### Density of states near the Fermi level, change in volume per atom and maximum atomic spin moment across point defects in crystals that contain arsenic

Calculations with PBEsol in VASP supplied the density of states near the Fermi level, change in volume per atom and maximum atomic spin moment shown for the 11 point defects in crystals that contain arsenic in this table.

| crystal | crystal structure | defect | DOS within 0.4 eV of the Fermi level (states/eV per atom) | change in volume (%) | max. spin moment of an atom (μB) |
|---|---|---|---|---|---|
| CsFe2SiAs | I4mm | Rb-doped, cell of 25 atoms | 0.8 | -0.89 | 1.35 |
| SrMn2As2 | P-3m1 | Ge-doped, cell of 30 atoms | 0.8 | 0.20 | 2.58 |
| SrMnCoAs2 | I-4m2 | Ni-doped, cell of 25 atoms | 0.7 | -0.14 | 1.15 |
| BaRu2As2 | I4/mmm | 25% Cr | 0.7 | -0.08 | 2.19 |
| LiMnAs | P4/nmm | 12.5% Sn | 0.6 | 4.77 | 2.12 |
| LiFeAs | P4/nmm | 25% Ga | 0.6 | -0.52 | 0.00 |
| Mn3CuAs2 | P4mm | 25% P | 0.6 | -2.51 | 3.11 |
| V2Al3As3 | R32 | 16.7% Mg | 0.6 | 1.65 | 1.27 |
| Na2Mn2SbAs | P4mm | 25% Cu | 0.6 | 8.36 | 3.51 |
| Li2Fe2AsP | P4mm | Cr-doped, cell of 24 atoms | 0.6 | 0.64 | 1.19 |
| InPd5As | P4/mmm | Co-doped, cell of 28 atoms | 0.3 | -0.70 | 1.24 |

The maximum atomic spin moment ranges from 0.00 μB for LiFeAs with 25% Ga to 3.51 μB for Na2Mn2SbAs with 25% Cu. Across these crystals, knowing the change in volume per atom says little about the maximum atomic spin moment. Averaged over the 3 crystals that contain iron, the maximum atomic spin moment is 0.85 μB, against 2.15 μB for the rest.